### Results for crystals of space group P3m1: shear modulus, elastic constant C11 and bulk modulus

The table lists the shear modulus, elastic constant C11 and bulk modulus of 14 crystals of space group P3m1, all calculated with r2SCAN+D3(BJ)-ATM in the unnamed plane-wave code.

| crystal | shear modulus (GPa) | C11 (GPa) | bulk modulus (GPa) |
|---|---|---|---|
| In2TeS | 13.8 | 65 | 25 |
| Ga3InTe2Se2 | 15.8 | 78 | 26 |
| Ga3InTeSe3 | 16.5 | 85 | 27 |
| MgCdSeS | 17.1 | 80 | 56 |
| MgZnSeS | 23.2 | 99 | 64 |
| GeSeS | 23.4 | 149 | 37 |
| Al3Sb2As | 34.9 | 112 | 62 |
| Al2InSbP2 | 37.4 | 127 | 71 |
| Al2SbAs | 37.7 | 121 | 65 |
| InBPN | 80.1 | 259 | 140 |
| MgSiN2 | 91.6 | 324 | 168 |
| ZnSiN2 | 102.8 | 345 | 192 |
| AlBPN | 127.0 | 395 | 179 |
| GaBPN | 129.2 | 373 | 174 |

AlBPN reaches the highest elastic constant C11 in the table (395 GPa), while In2TeS has the lowest (65 GPa). As the shear modulus grows, the elastic constant C11 tends to grow with it, though not in every case. Compare Al2SbAs and GeSeS: the shear modulus is 37.7 GPa for Al2SbAs and 23.4 GPa for GeSeS, while the elastic constant C11 is 121 GPa and 149 GPa. Against the tendency, the elastic constant C11 of Al2SbAs is lower. Along AlBPN 395 GPa, GaBPN 373 GPa, InBPN 259 GPa, where a single element moves down its group, the elastic constant C11 falls steadily.